## Computed change in volume per atom and distance to the site's neighbours of selected point defects in crystals that contain niobium

For 16 point defects in crystals that contain niobium, the change in volume per atom and distance to the site's neighbours were calculated with CHGNet 0.3.0 using the chgnet package, and the results are given below.

| crystal | crystal structure | defect | change in volume (%) | mean distance to neighbours (Å) |
|---|---|---|---|---|
| TiNbAl6 | Cmmm | 2.78% Sn | 1.26 | 2.94 |
| Ti2NbAl9 | C2/m | Hf-doped, cell of 36 atoms | 0.84 | 2.89 |
| NbRh3 | Cu3Au type | 4.17% Pd | 0.32 | 2.78 |
| Nb4P3C | P3m1 | 16.7% S | 0.03 | 2.66 |
| Nb2AsP | Imm2 | 11.1% Si | 0.32 | 2.60 |
| NbP | Fdd2 | 25% S, +0.75% biaxial strain in the (110) plane | -0.38 | 2.56 |
| KNbO3 | Amm2 | 16.7% S | 13.40 | 2.49 |
| Ti2Ta2NbC5 | R3m | 5% P | 2.15 | 2.44 |
| HfNb3O8 | R-3m | 4.17% N | 4.17 | 2.25 |
| LiNbO3 | R3c | 12.5% Mn | 0.73 | 2.22 |
| NbAlPb2O6 | Pmm2 | 8.33% N | 0.89 | 2.07 |
| Ti3NbAl2N2 | P3m1 | Mn-doped, cell of 32 atoms | -1.19 | 2.02 |
| HfNbIr2O8 | C2/m | 6.25% N | 0.22 | 2.02 |
| NbSiC2 | P6_3mc | 25% Ga | 2.33 | 2.01 |
| TaNbAl2O8 | Cm | F-doped, cell of 36 atoms | 0.88 | 1.99 |
| LaNbSi2O8 | I-4m2 | Fe-doped, cell of 48 atoms | 1.29 | 1.83 |

- The largest distance to the site's neighbours belongs to TiNbAl6 with 2.78% Sn, at 2.94 Å, while Fe-doped LaNbSi2O8 has the smallest, at 1.83 Å.
- No clear connection between the distance to the site's neighbours and the change in volume per atom can be seen in this table.
- Grouping the crystals shows that the 7 which contain oxygen reach a mean distance to the site's neighbours of 2.12 Å, against 2.54 Å for the others.